# Calculated work function, mean nearest-neighbour distance and density of states near the Fermi level of films that contain silicon

This section collects the work function, mean nearest-neighbour distance and density of states near the Fermi level of 10 films that contain silicon. Every value was obtained from PBEsol calculations carried out in the unnamed code.

```
crystal	crystal structure	film	work function (eV)	mean nearest-neighbour distance (Å)	DOS within 0.2 eV of the Fermi level (states/eV per atom)
Pt2Si3(0001)	P6_3/mmc	18.1 Å	4.32	2.4366	0.30
Ba2SrSi6(010)	C2/m	6.0 Å	3.44	2.7232	0.56
VCoSi(010)	Pnma	7.0 Å	4.79	2.2797	1.26
Fe2Si(11-20)	P-3m1	5.8 Å	4.95	2.3455	0.93
Cu2SiTe3(100)	Imm2	6.3 Å	5.07	2.4869	0.84
HfNiSi2(100)	Pmn2_1	3.8 Å	4.47	2.3855	0.42
VW3Si6Ge2(100)	C2/m	7.9 Å	4.45	2.5281	0.64
ZrTi2Si3(010)	–	12 Å, Zr at the surface	3.27	2.6290	0.68
Ta2Si(101)	I4/mcm	9.7 Å	4.07	2.5655	0.83
NiSi(001)	P2_13	4.5 Å	4.80	2.2710	0.40
```

The work function and the mean nearest-neighbour distance broadly move in opposite directions. Where the work function is larger, the mean nearest-neighbour distance is usually smaller. A counterexample is provided by Cu2SiTe3(100), whose work function of 5.07 eV is larger than the 4.79 eV of VCoSi(010), while its mean nearest-neighbour distance of 2.4869 Å is larger than that of VCoSi(010), which is 2.2797 Å.